**The maximum atomic spin moment and gap between filled and empty levels of point defects in crystals that contain gallium**

The 8 point defects in crystals that contain gallium in the following table are characterised by their maximum atomic spin moment and gap between filled and empty levels, each value being the result of a calculation with HSE06 in the unnamed code. The crystal structures used here had been relaxed beforehand with PBEsol.

| crystal | crystal structure | defect | max. spin moment of an atom (μB) | gap between filled and empty levels (eV) |
|---|---|---|---|---|
| Sc2GaInN4 | P2_1/m | Cd-doped, cell of 32 atoms | 0.22 | 0.0 |
| AlGaSbP | Cm | Ni-doped, −1.5% biaxial strain in the (10-10) plane, cell of 36 atoms | 0.84 | 0.0 |
| GaInTe2 | – | Hg-doped, sheet, cell of 36 atoms | 0.07 | 0.3 |
| ScAl2GaN4 | Pm | Mg-doped, +3% biaxial strain in the (010) plane, cell of 32 atoms | 0.34 | 0.9 |
| GaCuW2O8 | P2 | H interstitial, cell of 25 atoms | 0.65 | 0.9 |
| GaIn3P4 | Amm2 | Ti-doped, cell of 32 atoms | 0.72 | 1.2 |
| Ga3AlN4 | Cm | Ga vacancy (site 2 of 3), cell of 31 atoms | 0.59 | 1.3 |
| MgScGaSnN4 | Pm | Si-doped, cell of 32 atoms | 0.22 | 1.4 |

Among these crystals the maximum atomic spin moment is largest for Ni-doped AlGaSbP, at 0.84 μB, and smallest for Hg-doped GaInTe2, at 0.07 μB. The maximum atomic spin moment and the gap between filled and empty levels of these crystals do not appear to be related in any clear way. The 3 crystals that contain scandium have a mean maximum atomic spin moment of 0.26 μB, whereas the others average 0.57 μB.